Work function, surface energy and mean nearest-neighbour distance computed for films with (001) faces

We calculated the work function, surface energy and mean nearest-neighbour distance of 14 films with (001) faces with r2SCAN, using the unnamed code, and the results are collected in the following table.

| crystal | crystal structure | film | work function (eV) | surface energy (J/m²) | mean nearest-neighbour distance (Å) |
|---|---|---|---|---|---|
| AlAs(001) | rock salt | 5.2 Å | 5.14 | 0.38 | 2.51 |
| YbTe(001) | rock salt | 15.6 Å | 2.89 | 0.42 | 3.10 |
| YP(001) | rock salt | 14.0 Å | 3.99 | 0.81 | 2.81 |
| SrSi2(001) | P4_332 | 9.7 Å | 3.58 | 0.94 | 2.64 |
| ThGe2(001) | Cmcm | 6.0 Å | 3.55 | 1.15 | 2.70 |
| LaRhSi(001) | P2_13 | 9.5 Å | 3.18 | 1.43 | 2.50 |
| NiGe(001) | Pnma | 11.5 Å | 4.53 | 1.59 | 2.33 |
| CoNiSiGe(001) | P2_1/m | 5.9 Å | 4.36 | 1.72 | 2.25 |
| Cu(001) | fcc | 10.7 Å | 4.50 | 1.75 | 2.50 |
| Co2PtSi6(001) | Immm | 17.3 Å | 4.98 | 1.95 | 2.30 |
| Cu4Pt(001) | Immm | 19.5 Å | 4.42 | 1.95 | 2.51 |
| NiSi(001) | Pnma | 13.8 Å | 4.51 | 2.07 | 2.26 |
| NbNi4P2(001) | P4_2/mnm | 7.0 Å | 4.73 | 2.19 | 2.25 |
| RuSi(001) | P2_13 | 21.3 Å | 4.64 | 2.28 | 2.38 |

In general, a larger mean nearest-neighbour distance is accompanied by a lower surface energy. One departure from the trend involves RuSi(001) and CoNiSiGe(001): RuSi(001) has the larger mean nearest-neighbour distance of the two (2.38 Å versus 2.25 Å) but the higher surface energy (2.28 J/m² versus 1.72 J/m²). Cu4Pt(001) and NiGe(001) likewise do not follow the tendency. With 2.51 Å, the mean nearest-neighbour distance of Cu4Pt(001) is larger than the 2.33 Å of NiGe(001), but its surface energy (1.95 J/m²) is higher than that of NiGe(001) (1.59 J/m²). For the 4 crystals that contain nickel, the mean surface energy amounts to 1.89 J/m². The remaining crystals average 1.31 J/m². Of all entries, RuSi(001) shows the highest surface energy, 2.28 J/m², and AlAs(001) the lowest, 0.38 J/m². Despite a similar mean nearest-neighbour distance, 2.51 Å for AlAs(001) and 2.50 Å for Cu(001), the two crystals differ considerably in surface energy: 0.38 J/m² and 1.75 J/m².